# Lattice parameter a and density of crystals of space group P3m1 that contain antimony

This screening covered 19 crystals of space group P3m1 that contain antimony. Their lattice parameter a and density were computed with MACE-MPA-0+D3(BJ) in MACE and are collected in the table. The mean atomic mass is not a calculated result. It follows directly from the chemical formula.

\begin{tabular}{lrrr}
\hline
crystal & mean atomic mass (u) & a (Å) & density (g/cm³) \\
\hline
Al2SbP & 51.67 & 4.05 & 3.55 \\
Al4SbAs2P & 51.31 & 4.02 & 3.64 \\
Al3Sb2As & 66.56 & 4.22 & 4.15 \\
AlGaSbAs & 73.35 & 4.15 & 4.77 \\
Al2InSb3 & 89.01 & 4.43 & 4.82 \\
GaAlSb2 & 85.06 & 4.34 & 4.90 \\
Ga4SbAs2P & 72.68 & 4.04 & 5.10 \\
GaInSbP & 84.32 & 4.24 & 5.14 \\
ScGaIn2Sb4 & 103.92 & 4.52 & 5.20 \\
AlIn2Sb3 & 103.65 & 4.52 & 5.27 \\
AlIn3Sb4 & 107.31 & 4.54 & 5.37 \\
In4SbAs2P & 95.23 & 4.36 & 5.38 \\
Ga2InSbAs2 & 87.64 & 4.23 & 5.42 \\
In4Sb2AsP & 101.09 & 4.43 & 5.44 \\
Ga2InSb3 & 103.26 & 4.42 & 5.60 \\
GaInSb2 & 107.02 & 4.48 & 5.61 \\
CuSbPBr & 74.05 & 3.71 & 5.83 \\
CuSbPI & 85.80 & 3.83 & 6.13 \\
BiSbTe3 & 142.71 & 4.33 & 7.25 \\
\hline
\end{tabular}

- The largest lattice parameter a in the table, 4.54 Å, is found for AlIn3Sb4. At the other end, CuSbPBr has the smallest lattice parameter a, 3.71 Å.
- Crystals with a larger lattice parameter a tend to have a higher mean atomic mass as well, though not without exceptions.
- The rule does not hold for every pair. Although Al3Sb2As has the larger lattice parameter a (4.22 Å, compared with 3.83 Å for CuSbPI), its mean atomic mass of 66.56 u is lower than the 85.80 u of CuSbPI.
- GaAlSb2 and BiSbTe3 have nearly the same lattice parameter a (4.34 Å and 4.33 Å), but their mean atomic mass differs clearly: 85.06 u against 142.71 u.
- Down the group, the lattice parameter a rises at each step: Al4SbAs2P 4.02 Å, Ga4SbAs2P 4.04 Å, In4SbAs2P 4.36 Å.